### Crystals of space group I-4m2 that contain silicon: band gaps

The band gaps given here for 16 crystals of space group I-4m2 that contain silicon are computed values. They come from r2SCAN calculations carried out with GPAW. The atomic positions and cell shapes were taken from a prior PBE relaxation. Unlike the other columns, the mean atomic mass is not computed. It is fixed by the composition. These calculations say nothing about whether all the crystals can be made. A few of them exist only on paper.

```
crystal     mean atomic mass (u)  band gap (eV)
NbAlSi2O8                  25.34           3.54
ScNbSi2O8                  26.84           3.27
Si3GeC2                    30.15           0.00
YNbSi2O8                   30.50           3.01
HfTiSi2O8                  34.21           2.87
LaNbSi2O8                  34.66           2.62
ZrHfSi2O8                  37.82           5.24
HfTiSiGeO8                 37.92           3.05
HfSi2SnO8                  40.11           3.33
NbSi2BiO8                  40.50           1.23
ScSiGe                     48.56           0.00
Si2Sn                      58.29           0.44
ZrNiMoSi2                  60.41           0.00
ZrNiRuSi2                  61.43           0.00
ZrNiPtSi2                  80.23           0.00
LaFePtSi2                  89.20           0.00
```

Consider ScNbSi2O8 3.27 eV, YNbSi2O8 3.01 eV, LaNbSi2O8 2.62 eV. Here one element is replaced by the next one down its group, and the band gap decreases every time. In this table, the mean atomic mass mostly falls as the band gap rises. A few crystals may depart from this. An example against the trend is HfSi2SnO8. Its band gap of 3.33 eV exceeds the 0.00 eV of Si3GeC2. Its mean atomic mass of 40.11 u is nonetheless higher than that of Si3GeC2, which is 30.15 u. Splitting the table helps here. The 9 crystals that contain oxygen average 3.13 eV in band gap, and the rest average 0.06 eV.